**Band gap and density in crystals that contain oxygen**

The table lists the band gap and density of 15 crystals that contain oxygen. All values were calculated with PBEsol in the unnamed code.

```
crystal	structure	band gap (eV)	density (g/cm³)
Sr3TaAl3Si2O14	P321	4.66	4.6
NaLaZr2O6	Amm2	3.40	5.3
SrCa3Nb2O9	P-3m1	3.04	4.0
Mg2ZnO3	P-6m2	1.84	4.0
NaCuO	I4/mmm	1.24	3.8
CeSeO	half-Heusler	1.01	6.5
YTaO4	Pmma	0.98	4.2
Al5CuO8	Pmna	0.30	4.2
GePbTeO2	I4mm	0.00	8.1
CaIrO3	Cmcm	0.00	8.4
LuAgSb4O12	P-1	0.00	6.5
TaRuO4	Pmn2_1	0.00	8.6
Ba2HfTaO6	Fm-3m	0.00	8.7
CdCoPt2O4	P2/m	0.00	11.1
CrRe2MoO12	I4/mmm	0.00	5.8
```

There is a negative tendency. Where the band gap is larger, the density is mostly lower. Compare Sr3TaAl3Si2O14 and NaCuO. The band gap of Sr3TaAl3Si2O14 is larger: 4.66 eV against 1.24 eV. But its density is higher: 4.6 g/cm³ against 3.8 g/cm³. The tendency also fails for NaLaZr2O6 compared with YTaO4. NaLaZr2O6 has the larger band gap (3.40 eV against 0.98 eV). Its density is nevertheless higher (5.3 g/cm³ against 4.2 g/cm³). The density ranges from 3.8 g/cm³ for NaCuO to 11.1 g/cm³ for CdCoPt2O4. A calculated result says nothing about synthesis. Some of these crystals are known only on paper.